# Formation energy and mean nearest-neighbour distance calculated for crystals that contain bismuth

UPET calculations at the PET-OMat-S level were carried out for 18 crystals that contain bismuth, and the resulting formation energy and mean nearest-neighbour distance are tabulated below.

```
crystal      structure  formation energy (eV/atom)  mean nearest-neighbour distance (Å)
NiCuSnBi          Pmm2                      -0.024                               2.5896
AlNi6Bi           Pmm2                      -0.093                               2.5219
CuBiS2            R-3m                      -0.156                               2.6587
TaPb2BiS6         C2/m                      -0.532                               2.5776
In2Ni2Bi          P3m1                      -0.013                               2.6819
InBi            P4/nmm                       0.019                               3.1698
Zr6GeBi2         P-62m                      -0.479                               2.8758
LaMgBiSb        P4/nmm                      -0.695                               3.1475
GeBi2Te2Se2       R-3m                      -0.048                               2.9595
Hg3Bi2           P-3m1                       0.129                               3.1215
Zn3Pt3Bi2         Pmm2                      -0.105                               2.6715
Nb4Bi2SbAs          Pc                       0.022                               2.7284
Al4BiSb3            Cm                      -0.078                               2.7089
AuBiTe2           P3m1                      -0.015                               2.8941
LiCdBi          P4/nmm                      -0.214                               3.0429
Sn5Bi             R-3m                       0.078                               3.1399
Zn6GaBi           R-3m                       0.120                               2.7081
BaMnBiSb        I4/mmm                      -0.428                               3.0925
```

Within this set of crystals, the formation energy shows no evident dependence on the mean nearest-neighbour distance. Although InBi and LaMgBiSb have almost equal mean nearest-neighbour distances, 3.1698 Å and 3.1475 Å, their formation energies are clearly different, at 0.019 eV/atom and -0.695 eV/atom.